Surface energy and mean nearest-neighbour distance of films with (111) faces

10 films with (111) faces were calculated with PET-OMAD-S in UPET. The table gives their surface energy and mean nearest-neighbour distance.

```
crystal        crystal structure    film  surface energy (J/m²)  mean nearest-neighbour distance (Å)
AgAu3(111)            Cu3Au type   9.4 Å                   0.98                                 2.87
Al3Ag(111)            Cu3Au type   7.0 Å                   0.76                                 2.84
Al(111)                      fcc  16.3 Å                   0.95                                 2.84
Ti3Sn(111)            Cu3Au type   7.2 Å                   1.54                                 2.83
In2Pt(111)          antifluorite   3.7 Å                   0.79                                 2.73
Pd(111)                      fcc   9.1 Å                   1.55                                 2.73
Rb2SbCl6(111)              Fm-3m  17.5 Å                   0.05                                 2.73
Ta3Cu(111)            Cu3Au type   4.6 Å                   2.41                                 2.71
Ru(111)                      fcc  15.4 Å                   2.47                                 2.60
Rb2PdCl6(111)              Fm-3m  22.7 Å                   0.07                                 2.57
```

The surface energy ranges from 0.05 J/m² for Rb2SbCl6(111) to 2.47 J/m² for Ru(111). No clear relation between surface energy and mean nearest-neighbour distance appears in this table.